Computed band gaps of crystals that contain caesium

The following table summarizes calculated band gaps for 9 crystals that contain caesium. The calculations employed r2SCAN+rVV10 as implemented in VASP. The crystal structures were relaxed beforehand with PBEsol. Unlike the other columns, the mean atomic mass is determined by the formula alone and not by the calculations.

```json
[
  {"crystal": "Cs2LiMnF6", "structure": "Fm-3m", "band gap (eV)": 0.00, "mean atomic mass (u)": 44.2},
  {"crystal": "Cs2SiSe3", "structure": "C2/m", "band gap (eV)": 2.52, "mean atomic mass (u)": 88.5},
  {"crystal": "CsMnSb", "structure": "P4/nmm", "band gap (eV)": 0.93, "mean atomic mass (u)": 103.2},
  {"crystal": "Cs4NaTa2AgS8", "structure": "F222", "band gap (eV)": 2.71, "mean atomic mass (u)": 80.1},
  {"crystal": "CsVBr3", "structure": "P6_3/mmc", "band gap (eV)": 1.47, "mean atomic mass (u)": 84.7},
  {"crystal": "CsCl", "structure": "rock salt", "band gap (eV)": 5.46, "mean atomic mass (u)": 84.2},
  {"crystal": "CsSbO2", "structure": "C2/c", "band gap (eV)": 2.70, "mean atomic mass (u)": 71.7},
  {"crystal": "Cs2NaInF6", "structure": "Fm-3m", "band gap (eV)": 6.50, "mean atomic mass (u)": 51.8},
  {"crystal": "Cs3Rb2I3Br2", "structure": "I4/mmm", "band gap (eV)": 4.22, "mean atomic mass (u)": 111.0}
]
```

Among the crystals considered, Cs2NaInF6 has the largest band gap (6.50 eV), while Cs2LiMnF6 has the smallest (0.00 eV). For the crystals listed, the mean atomic mass shows no evident dependence on the band gap. These results do not show that every crystal considered can be synthesised. Several of the structures are hypothetical.